Computed maximum shift of a host atom and defect formation energy in aluminium vacancies

For 19 aluminium vacancies, the maximum shift of a host atom and defect formation energy were calculated with PBEsol, using the unnamed plane-wave code. The values are collected below.

| crystal | crystal structure | defect | max. shift of a host atom (Å) | defect formation energy (eV) |
|---|---|---|---|---|
| TiTaAl2 | P4/mmm | Al vacancy, cell of 31 atoms | 0.05 | 3.005 |
| Al7Cu | P2/m | Al vacancy (site 4 of 5), cell of 31 atoms | 0.07 | 0.679 |
| ThAl2 | P6/mmm | Al vacancy, cell of 35 atoms | 0.16 | 2.026 |
| Sc2Al2InN5 | R3m | Al vacancy (site 1 of 2), cell of 39 atoms | 0.14 | 7.846 |
| AlCuAg | Imm2 | Al vacancy, cell of 26 atoms | 0.30 | 1.316 |
| AlSb | I-4m2 | Al vacancy, +1.6% biaxial strain in the (001) plane, cell of 53 atoms | 0.24 | 2.488 |
| Al2Ga4As5N | Pm | Al vacancy (next to 1 N), cell of 23 atoms | 0.67 | 3.270 |
| Mg2AlIn | P2/m | Al vacancy, cell of 31 atoms | 0.12 | 0.531 |
| Ti6Al5Ga | C2/m | Al vacancy (site 1 of 3), cell of 35 atoms | 0.03 | 2.771 |
| Al4SbAs3 | P-42m | Al vacancy, +1.5% biaxial strain in the (001) plane, cell of 63 atoms | 0.71 | 3.286 |
| ScAl3O6 | R3 | Al vacancy (site 3 of 3), cell of 39 atoms | 0.22 | 11.918 |
| Al3Ga2InN6 | Pm | Al vacancy (site 2 of 3), cell of 23 atoms | 0.27 | 8.950 |
| Al2AsP | P3m1 | Al vacancy (site 5 of 6), cell of 47 atoms | 0.37 | 4.649 |
| Al5Fe3 | P4/mmm | Al vacancy (site 3 of 3), cell of 31 atoms | 0.30 | 2.567 |
| GaAlN2 | P3m1 | Al vacancy (site 1 of 3), cell of 47 atoms | 0.26 | 9.114 |
| AlAs | NiAs type | Al vacancy, cell of 71 atoms | 0.20 | 1.185 |
| AlGa2InSb4 | Pmm2 | Al vacancy, cell of 31 atoms | 0.42 | 2.077 |
| Al5Ni3 | C2/m | Al vacancy (next to 6 Al and 6 Ni), cell of 31 atoms | 0.23 | 0.835 |
| Al3GaP4 | P-43m | Al vacancy, cell of 31 atoms | 0.12 | 5.108 |

No crystal here has a maximum shift of a host atom above that of the Al vacancy in Al4SbAs3, which is 0.71 Å, and none has one below that of the Al vacancy in Ti6Al5Ga, which is 0.03 Å. Sorted by maximum shift of a host atom, the crystals show no clear pattern in their defect formation energies. The mean maximum shift of a host atom is 0.49 Å for the 4 crystals that contain arsenic and 0.20 Å for those that do not.

All defects here are neutral. Their energies refer to atoms exchanged with the pure elements.